Calculated values: volume per atom, minimum direct gap and formation energy of crystals of space group R-3m

Calculations with AM05 in SIESTA supplied the volume per atom, minimum direct gap and formation energy of the 7 crystals of space group R-3m shown in the table.

| crystal | volume per atom (Å³) | minimum direct gap (eV) | formation energy (eV/atom) |
|---|---|---|---|
| Li6SeC | 12.17 | 0.566 | -0.17 |
| Y2In3N5 | 13.41 | 1.215 | -0.75 |
| Y2Al3N5 | 10.75 | 1.502 | -1.41 |
| Y2Ga3N5 | 11.46 | 1.608 | -0.83 |
| AlCuO2 | 10.01 | 2.674 | -2.01 |
| Mg3ZnO4 | 9.60 | 3.267 | -2.42 |
| Mg3ZnSi2O8 | 9.59 | 3.606 | -2.55 |

A higher formation energy tends to go with a larger volume per atom, although not in every case. One departure from the trend concerns Li6SeC and Y2In3N5. The formation energy is -0.17 eV/atom for Li6SeC and -0.75 eV/atom for Y2In3N5, while the volume per atom is 12.17 Å³ and 13.41 Å³ respectively, so the volume per atom of Li6SeC is smaller. The mean volume per atom is 9.73 Å³ for the 3 crystals that contain oxygen and 11.95 Å³ for all other crystals in the table. Among the crystals listed, Y2In3N5 has the largest volume per atom, at 13.41 Å³, and Mg3ZnSi2O8 the smallest volume per atom, at 9.59 Å³.